**Computed bulk modulus and Debye temperature for crystals of space group Cm**

The table lists bulk modulus and Debye temperature for 10 crystals of space group Cm, calculated with SevenNet-0+D3(BJ) in SevenNet.

```
crystal	bulk modulus (GPa)	elastic Debye temperature (K)
ZnCd2HgTe4	41.25	123.82
HgCdTe2	40.27	112.58
Al4SbAs3	67.44	304.13
AlIn6As6P	53.21	212.16
HfTi2VO8	165.23	438.12
Hf4SN4O	23.34	185.20
Sc2TiSiO7	131.19	572.67
MnZnCd2Te4	41.46	133.85
In2SiGeO7	132.86	432.44
Zn3CdO4	128.29	323.17
```

A higher Debye temperature generally goes with a higher bulk modulus, though not in every case. An exception: Hf4SN4O has a higher Debye temperature than ZnCd2HgTe4 (185.20 K, 123.82 K), while its bulk modulus of 23.34 GPa is lower than the 41.25 GPa of ZnCd2HgTe4. The 5 crystals that contain oxygen have a mean bulk modulus of 116.18 GPa. The others average 48.73 GPa.